# Table of distance to the site's neighbours and change in volume per atom for point defects in crystals that contain tin

The distance to the site's neighbours and change in volume per atom shown for these 9 point defects in crystals that contain tin come from PBEsol calculations run in CP2K.

| crystal | crystal structure | defect | mean distance to neighbours (Å) | change in volume (%) |
|---|---|---|---|---|
| Sn3P2N2 | P2_1/m | C-doped, cell of 28 atoms | 2.402 | -3.11 |
| Si3Sn | P2/m | 16.7% P | 2.499 | -1.39 |
| CdSnAs2 | I-42d | 12.5% Al | 2.528 | -0.39 |
| TiNiSn | I-4m2 | 12.5% Nb, +0.75% biaxial strain in the (001) plane | 2.565 | 0.22 |
| ZnSnP2 | I-42d | Lu-doped, cell of 40 atoms | 2.621 | 0.38 |
| SiSn | R3m | 6.25% P | 2.655 | -0.01 |
| CdSnSb2 | I-42d | Au-doped, +0.75% biaxial strain in the (001) plane, cell of 32 atoms | 2.688 | -0.37 |
| Ge11Sn5 | P3m1 | 6.67% Bi | 2.775 | 0.79 |
| SnSe | rock salt | 6.25% Bi | 3.022 | 0.43 |

The largest distance to the site's neighbours is found for SnSe with 6.25% Bi and the smallest for C-doped Sn3P2N2, with 3.022 Å and 2.402 Å. As a rule, the change in volume per atom is larger where the distance to the site's neighbours is larger, with some exceptions. Au-doped CdSnSb2 has a larger distance to the site's neighbours than TiNiSn with 12.5% Nb (2.688 Å against 2.565 Å). Its change in volume per atom, at -0.37 %, is nevertheless smaller than the 0.22 % of TiNiSn with 12.5% Nb.